# Table of gap between filled and empty levels and maximum atomic spin moment for point defects in crystals that contain silicon

The table lists the gap between filled and empty levels and maximum atomic spin moment of 8 point defects in crystals that contain silicon, calculated with WC in SIESTA. Geometries were taken from a prior relaxation with PBEsol.

```
crystal,crystal structure,defect,gap between filled and empty levels (eV),max. spin moment of an atom (μB)
Si2GeO6,C2,"Ge vacancy, cell of 35 atoms",0.32,0.9
SiO2,C2,"As-doped, cell of 36 atoms",1.11,0.7
Si3N4,P6_3/m,"C-doped, cell of 28 atoms",0.26,0.7
Si3Ge3N8,C2,"Si vacancy (site 1 of 2), cell of 27 atoms",0.00,0.6
Si2GeN4,P2_1/m,"C-doped, cell of 28 atoms",0.40,0.6
Si3GeO8,Immm,"Bi-doped, cell of 48 atoms",0.00,0.2
CaSiSnO5,C2/c,"Ga-doped, cell of 32 atoms",0.00,0.2
MgZnSi2O6,R3,"Li-doped, cell of 40 atoms",0.00,0.1
```

A larger maximum atomic spin moment is, as a rule, accompanied by a larger gap between filled and empty levels. The tendency does not hold for C-doped Si3N4 and C-doped Si2GeN4. Although the maximum atomic spin moment of C-doped Si3N4, 0.7 μB, is larger than that of C-doped Si2GeN4, 0.6 μB, its gap between filled and empty levels of 0.26 eV is smaller than the 0.40 eV of C-doped Si2GeN4.